# Computed defect formation energy and maximum gap near the Fermi level for a set of point defects in crystals that contain nitrogen

Here we look at 19 point defects in crystals that contain nitrogen. For each of them the table gives the defect formation energy and maximum gap near the Fermi level, calculated with PBEsol in CP2K.

```
crystal,crystal structure,defect,defect formation energy (eV),max. gap near the Fermi level (eV)
Si3Ge3N8,P-6,"Ge-on-Si antisite, cell of 28 atoms",2.700,3.4
GaAl3N4,P-43m,"Ga-on-Al antisite, cell of 32 atoms",1.826,3.3
LiH2N,I-4,"Li vacancy (13-fold site), cell of 31 atoms",3.421,2.6
La3Al3N2O6,Cm,"La-on-Al antisite (3-fold site), cell of 28 atoms",-0.485,2.4
Si3N4,P6_3/m,"N vacancy (site 2 of 2), cell of 27 atoms",5.828,2.2
HfSi4GeN8,I-4,"Ge-on-Si antisite, cell of 28 atoms",2.537,2.2
Al2GaInN4,I-4,"Ga-on-In antisite, cell of 32 atoms",-1.142,2.0
ScInN2,R-3m,"H interstitial, −2% biaxial strain in the (0001) plane, cell of 29 atoms",2.153,1.7
SiGeSnN4,Cc,"Li interstitial, cell of 29 atoms",1.773,1.6
TaNbAl2N4O2,P1,"N vacancy (site 1 of 4), cell of 29 atoms",4.396,1.5
PdN2O6,–,"O vacancy (site 1 of 3), sheet, cell of 35 atoms",0.850,1.5
Si5GeN8,Pm,"N vacancy (site 8 of 8), cell of 27 atoms",5.630,1.5
Ge3N4,P6_3/m,"Cu interstitial, cell of 29 atoms",3.026,1.4
SiGe2Sn3N8,Pm,"Sn interstitial, cell of 29 atoms",2.289,1.1
AlGa3In4N8,P-4,"N vacancy (next to 1 Al, 2 Ga and 1 In), cell of 31 atoms",2.938,1.1
Sc2InN3,P-3m1,"N vacancy (next to 3 In and 3 Sc), cell of 23 atoms",2.420,0.6
Y3Al2GaIn2N8,Cm,"Ga interstitial, cell of 33 atoms",5.430,0.5
Ta4SeS3N4,I4mm,"S vacancy (next to 4 N, 4 S and 5 Ta), cell of 23 atoms",1.828,0.5
YSc2In2N5,Cm,"N vacancy (next to 1 In, 3 Sc and 2 Y), cell of 29 atoms",3.424,0.4
```

Of all the crystals listed, the Ge-on-Si antisite in Si3Ge3N8 has the largest maximum gap near the Fermi level, at 3.4 eV. The smallest maximum gap near the Fermi level belongs to the N vacancy in YSc2In2N5, at 0.4 eV. In this table the maximum gap near the Fermi level and the defect formation energy show no clear relation to each other. The 3 crystals that contain scandium have a mean maximum gap near the Fermi level of 0.9 eV, while the others average 1.8 eV. Here we consider neutral defects only, and the energies assume that atoms are exchanged with the pure elements.